Calculated formation energy and band gap for crystals that contain oxygen

I ran 10 crystals that contain oxygen through Quantum ESPRESSO 7.5 at the PBE level. The table gives their formation energy and band gap. I didn't calculate the mean atomic mass. It's taken from the formula of each crystal.

| crystal | formation energy (eV/atom) | mean atomic mass (u) | band gap (eV) |
|---|---|---|---|
| Zr3HfO8 (P1) | -3.464 | 48.3 | 3.705 |
| BaHfO2F2 (R3m) | -3.413 | 64.3 | 4.678 |
| Ba2SrHf3O9 (Cmmm) | -3.361 | 69.4 | 3.737 |
| PbTiO3 (R3m) | -2.306 | 60.6 | 2.451 |
| Li8SiGeO8 (Amm2) | -2.167 | 15.8 | 4.509 |
| Sr2IrO4 (I4/mmm) | -1.928 | 61.6 | 0.000 |
| Sr2SnPbO6 (I4/m) | -1.885 | 59.7 | 0.703 |
| ReMo2TeO12 (I4mm) | -1.455 | 43.6 | 0.000 |
| LiMn2CuO4 (P-1) | -1.450 | 30.5 | 0.278 |
| Na2LiBiO4 (P-6m2) | -1.048 | 40.7 | 0.000 |

Zr3HfO8 has the lowest formation energy here, -3.464 eV/atom. At the other end is Na2LiBiO4, with -1.048 eV/atom. Crystals with a larger band gap mostly have a lower formation energy. It's a tendency, not a rule. Zr3HfO8 and Li8SiGeO8 are a counterexample. With 4.509 eV against 3.705 eV, Li8SiGeO8 has the larger band gap. But its formation energy is higher: -2.167 eV/atom, against -3.464 eV/atom for Zr3HfO8. Of these crystals, 3 contain hafnium. Their mean formation energy is -3.413 eV/atom, against -1.748 eV/atom for the rest.